Data on lattice parameter a, formation energy and density for crystals of space group P-3m1 that contain tellurium

Covered here: 19 crystals of space group P-3m1 that contain tellurium, each with its lattice parameter a, formation energy and density as calculated by r2SCAN+rVV10 in VASP 6.6.1.

\begin{tabular}{lrrr}
\hline
crystal & a (Å) & formation energy (eV/atom) & density (g/cm³) \\
\hline
ReWTe4 & 3.594 & 0.0422 & 9.4 \\
GeTeSe & 3.707 & -0.0192 & 6.0 \\
Au2Ge2Te5 & 4.166 & -0.0237 & 8.6 \\
GeSnTe4 & 4.214 & -0.0318 & 6.7 \\
GeSb4Te7 & 4.275 & -0.1174 & 6.3 \\
Ga4GeTe7 & 4.029 & -0.1879 & 6.3 \\
Ga4GeTe6S & 3.981 & -0.2037 & 6.1 \\
Ga2Sn2Te5 & 4.181 & -0.2254 & 6.4 \\
In4GeTe7 & 4.254 & -0.3096 & 6.4 \\
WTeSe & 3.422 & -0.3097 & 9.3 \\
PtTeSe & 3.901 & -0.4061 & 9.6 \\
TiWTeSe3 & 3.454 & -0.7401 & 7.2 \\
ScAuTe2 & 4.227 & -0.7758 & 8.0 \\
ZrWTeSe3 & 3.560 & -0.8183 & 7.3 \\
Y2Ge2Te5 & 4.302 & -0.8821 & 5.7 \\
TiTeSe & 3.662 & -1.0675 & 5.6 \\
Sc4GeTe7 & 4.147 & -1.1513 & 5.4 \\
Sc4GeTe6S & 4.060 & -1.2360 & 5.2 \\
ZrTeSe & 3.887 & -1.3075 & 5.8 \\
\hline
\end{tabular}

Between lattice parameter a and density, the table shows no evident link. PtTeSe and ZrTeSe have nearly the same lattice parameter a (3.901 Å and 3.887 Å) but clearly different density: 9.6 g/cm³ against 5.8 g/cm³.